This table holds calculated substitution energy, change in volume per atom and distance to the site's neighbours for 11 point defects in crystals that contain niobium. The method was rVV10, and the program was the unnamed code.

```
crystal     crystal structure                      defect  substitution energy (eV)  change in volume (%)  mean distance to neighbours (Å)
NbWSeS3                    Cm   P-doped, cell of 24 atoms                      1.34                 -0.53                            2.470
TaNbPdSe6                  Cm   P-doped, cell of 45 atoms                      1.07                 -0.14                            2.544
NbWTeSe3                 P3m1  Ta-doped, cell of 24 atoms                     -1.02                  0.77                            2.631
NbMoS4                     Cm   P-doped, cell of 36 atoms                      1.85                 -0.18                            2.460
Nb2Sn2SeS7               P3m1  Bi-doped, cell of 36 atoms                      2.47                  2.95                            2.842
NbW3Se8                 P-6m2   S-doped, cell of 36 atoms                     -0.60                 -0.41                            2.449
NbS3                      P-1  Mo-doped, cell of 32 atoms                      1.76                 -1.30                            2.546
NbS2                 P6_3/mmc  Se-doped, cell of 24 atoms                      0.49                  0.93                            2.655
Nb2PdSe2S4               C2/m  Ga-doped, cell of 45 atoms                      0.45                  0.60                            2.467
NbWSe3S                  Pmm2  Ta-doped, cell of 24 atoms                      0.12                  0.00                            2.540
NbMoTe2Se2              P-6m2  Ta-doped, cell of 24 atoms                      0.17                  0.26                            2.639
```

Bi-doped Nb2Sn2SeS7 has the highest substitution energy in the table, 2.47 eV. The lowest belongs to Ta-doped NbWTeSe3, with -1.02 eV. Distance to the site's neighbours and substitution energy show no clear relation in this table. Defect energies are for neutral defects, with atoms exchanged with the pure elements.